**Lead vacancies: outward shift of the neighbours, maximum shift of a host atom and maximum gap near the Fermi level**

Using VASP 6.6.1 with PBEsol, we computed the outward shift of the neighbours, maximum shift of a host atom and maximum gap near the Fermi level of 13 lead vacancies. The table gives the values.

```
crystal      crystal structure                                       defect  mean outward shift of neighbours (Å)  max. shift of a host atom (Å)  max. gap near the Fermi level (eV)
MgPb3Te2Se2               R-3m  Pb vacancy (next to 6 Te), cell of 31 atoms                                -0.107                           0.29                               0.499
MgPb2Te2Se                P3m1  Pb vacancy (next to 6 Te), cell of 23 atoms                                -0.050                           0.21                               0.704
GePbS3                       –          Pb vacancy, sheet, cell of 19 atoms                                -0.027                           1.00                               1.344
Pb3TeSe2                  Immm   Pb vacancy (site 2 of 2), cell of 29 atoms                                -0.004                           0.22                               0.522
SnPb4Te5                  C2/m   Pb vacancy (site 2 of 2), cell of 29 atoms                                 0.002                           0.18                               0.577
PbTe                 rock salt                 Pb vacancy, cell of 31 atoms                                 0.004                           0.03                               0.592
Sn2Pb3Te4Se                R3m   Pb vacancy (site 2 of 3), cell of 29 atoms                                 0.063                           0.14                               0.457
TiSnPb2O6                  R3m   Pb vacancy (site 2 of 2), cell of 29 atoms                                 0.161                           0.20                               2.714
PbTiO3                    P4mm                 Pb vacancy, cell of 29 atoms                                 0.200                           0.56                               0.959
ZrTiPb2O6                 Amm2                 Pb vacancy, cell of 29 atoms                                 0.215                           0.74                               1.568
MoPbO4                  I4_1/a                 Pb vacancy, cell of 23 atoms                                 0.230                           0.69                               1.760
ScNbPb2O6                 Amm2                 Pb vacancy, cell of 29 atoms                                 0.239                           0.67                               1.759
HfTiPb2O6                 Amm2                 Pb vacancy, cell of 29 atoms                                 0.284                           0.36                               2.648
```

On the whole, the maximum gap near the Fermi level tended to be larger where the outward shift of the neighbours was larger. The trend did not hold for the Pb vacancy in Sn2Pb3Te4Se and the Pb vacancy in MgPb2Te2Se: the Pb vacancy in Sn2Pb3Te4Se had the larger outward shift of the neighbours (0.063 Å, against -0.050 Å for the Pb vacancy in MgPb2Te2Se), but its maximum gap near the Fermi level, 0.457 eV, was smaller than that of the Pb vacancy in MgPb2Te2Se, 0.704 eV. The mean maximum gap near the Fermi level was 0.558 eV among the 6 crystals that contain tellurium and 1.822 eV among the rest. The largest maximum gap near the Fermi level in the table was found for the Pb vacancy in TiSnPb2O6, at 2.714 eV. The smallest maximum gap near the Fermi level was that of the Pb vacancy in Sn2Pb3Te4Se, at 0.457 eV.